**Fermi velocity and mean nearest-neighbour distance of crystals that contain niobium**

Below, 10 crystals that contain niobium are compared by their Fermi velocity and mean nearest-neighbour distance. Every entry is a calculated result, obtained with WC in GPAW 26.7.0.

| crystal | structure | mean Fermi velocity (×10⁵ m/s) | mean nearest-neighbour distance (Å) |
|---|---|---|---|
| NbCo2Ni | P4/mmm | 2.4 | 2.538 |
| NbCo2Ru | P4/mmm | 3.3 | 2.609 |
| TiNb | Cmmm | 3.6 | 2.801 |
| NbS | zinc blende | 3.9 | 2.357 |
| NbN | NiAs type | 4.7 | 2.193 |
| NbAs | rock salt | 5.4 | 2.610 |
| TaNbW2 | Pmmm | 6.4 | 2.778 |
| NbW | Cmmm | 7.6 | 2.772 |
| NbC | rock salt | 8.2 | 2.225 |
| TaNbC2 | P4/mmm | 8.6 | 2.220 |

The Fermi velocity ranges from 2.4 ×10⁵ m/s for NbCo2Ni to 8.6 ×10⁵ m/s for TaNbC2. There is no discernible relation between the Fermi velocity and the mean nearest-neighbour distance in these data.